**The bulk modulus, Debye temperature and elastic constant C44 of crystals with the rock-salt structure**

In the following table, 11 crystals with the rock-salt structure are compared by their bulk modulus, Debye temperature and elastic constant C44, each value calculated with PBE in the unnamed code.

```
crystal  bulk modulus (GPa)  elastic Debye temperature (K)  C44 (GPa)
VC                    306.8                          969.2        196
HfC                   234.8                          536.3        172
TiC                   251.6                          922.7        171
TiN                   278.4                          921.9        167
NbC                   301.2                          750.4        166
InN                   158.7                          477.5        118
ScP                    97.7                          540.5         50
BaO                    69.2                          291.5         36
InP                    74.3                          301.5         28
LiCl                   31.8                          401.9         25
LaS                    80.8                          304.9         24
```

At one end of the range lies VC, with a bulk modulus of 306.8 GPa. At the other lies LiCl, with 31.8 GPa. On the whole, a higher Debye temperature goes with a higher bulk modulus in this table. Against this trend, TiC has a higher Debye temperature than NbC (922.7 K and 750.4 K), but a bulk modulus that is lower, 251.6 GPa as opposed to 301.2 GPa. The 4 crystals that contain carbon have a mean bulk modulus of 273.6 GPa, the others one of 113.0 GPa.